Calculations with r2SCAN in the unnamed code gave the lattice parameter c, mean nearest-neighbour distance and formation energy for 8 crystals of the NiAs type, which are tabulated below.

```
crystal  c (Å)  mean nearest-neighbour distance (Å)  formation energy (eV/atom)
InSn      6.51                               3.0821                      0.1109
MgS       6.15                               2.6061                     -1.6643
AlAs      5.93                               2.6252                     -0.3160
AlP       5.72                               2.5195                     -0.4384
InAu      5.62                               2.8278                     -0.2793
PtBi      5.54                               2.8262                     -0.2770
PtSb      5.52                               2.7700                     -0.4266
PtAs      5.47                               2.6226                     -0.2676
```

The highest formation energy in the table was found for InSn, at 0.1109 eV/atom, and the lowest for MgS, at -1.6643 eV/atom. Crystals with a larger mean nearest-neighbour distance mostly showed a higher formation energy as well. One deviation concerned InAu and PtAs. Although InAu had the larger mean nearest-neighbour distance, with 2.8278 Å against 2.6226 Å, its formation energy (-0.2793 eV/atom) was lower than that of PtAs (-0.2676 eV/atom). The crystals MgS and PtAs had nearly the same mean nearest-neighbour distance (2.6061 Å and 2.6226 Å) but clearly different values of formation energy (-1.6643 eV/atom and -0.2676 eV/atom).